**Crystals that contain zirconium: elastic constant C11, Debye temperature, c-axis phonon-limited resistivity at 300 K and elastic constant C13**

We calculated the elastic constant C11, Debye temperature, c-axis phonon-limited resistivity at 300 K and elastic constant C13 for 14 crystals that contain zirconium, using PBEsol in the unnamed plane-wave code, and collected the results in the table that follows.

```
crystal              C11 (GPa)  elastic Debye temperature (K)  c-axis phonon-limited resistivity at 300 K (μΩ cm)  C13 (GPa)
Zr2Ta2CN (P3m1)          377.6                          336.9                                                 104      110.8
Zr2PC (P-3m1)            297.1                          452.1                                                  94      125.1
ZrHfNb2N4 (P3m1)         544.3                          622.9                                                  39      181.2
Zr3Al3Cu2Pd (P-62m)      220.2                          435.1                                                  36      107.9
ZrAlC2 (R-3m)            382.1                          598.5                                                  22      128.6
ZrHf2TiN4 (I-4m2)        609.4                          601.5                                                  22      114.1
ZrHfTi2N4 (P4/mmm)       515.3                          703.4                                                  19      111.8
Zr2HfTiN4 (I-4m2)        597.0                          650.9                                                  19      115.2
Zr2Hf2O (P4/mmm)         213.9                          339.5                                                  18       99.3
Zr3C2N (P-3m1)           487.4                          729.6                                                  16      131.3
ZrHf2CN2 (P3m1)          497.5                          576.1                                                  15      159.8
Zr3HfN4 (I4/mmm)         597.2                          618.0                                                  14      112.4
Zr2NbSi2 (P4/mbm)        321.9                          532.6                                                  13      102.4
ZrB2 (P6/mmm)            586.3                          946.4                                                   6      129.3
```

There is a tendency here: where the elastic constant C11 is higher, the Debye temperature is usually higher too. Compare ZrHf2TiN4 with Zr3C2N. The elastic constant C11 is higher for ZrHf2TiN4 (609.4 GPa against 487.4 GPa), but the Debye temperature of ZrHf2TiN4 is lower (601.5 K against 729.6 K). If you run down the column, ZrB2 has the highest Debye temperature at 946.4 K, and Zr2Ta2CN has the lowest at 336.9 K.

Calculations like these can't show whether every one of these crystals can be made, and some are known only on paper.